A comparison of density of states near the Fermi level, density and bulk modulus across crystals of two elements

Calculations with PBE, performed in GPAW, provide the density of states near the Fermi level, density and bulk modulus of the 9 crystals of two elements gathered in the following table.

```
crystal              DOS within 0.2 eV of the Fermi level (states/eV per atom)  density (g/cm³)  bulk modulus (GPa)
GaPt3 (Cu3Au type)                                                         0.7            17.78                 216
InP (WC type)                                                              0.5             5.51                  65
Al3Cu (Cmmm)                                                               0.3             3.95                  93
TiC (rock salt)                                                            0.1             4.88                 255
YSe (rock salt)                                                            0.5             5.82                  79
CuRu (CsCl type)                                                           1.3            10.55                 215
MgZn2 (cubic Laves)                                                        0.2             5.16                  65
AlFe3 (Fm-3m)                                                              0.9             6.77                 169
GePb3 (P-4m2)                                                              0.3             7.55                  30
```

The highest density in the table belongs to GaPt3 (17.78 g/cm³), and the lowest to Al3Cu (3.95 g/cm³). In most cases, a crystal with a higher density of states near the Fermi level than another also has a higher density. Not every pair follows this pattern. Although InP has a higher density of states near the Fermi level than GePb3, 0.5 states/eV per atom versus 0.3 states/eV per atom, its density of 5.51 g/cm³ is lower than that of GePb3, which is 7.55 g/cm³.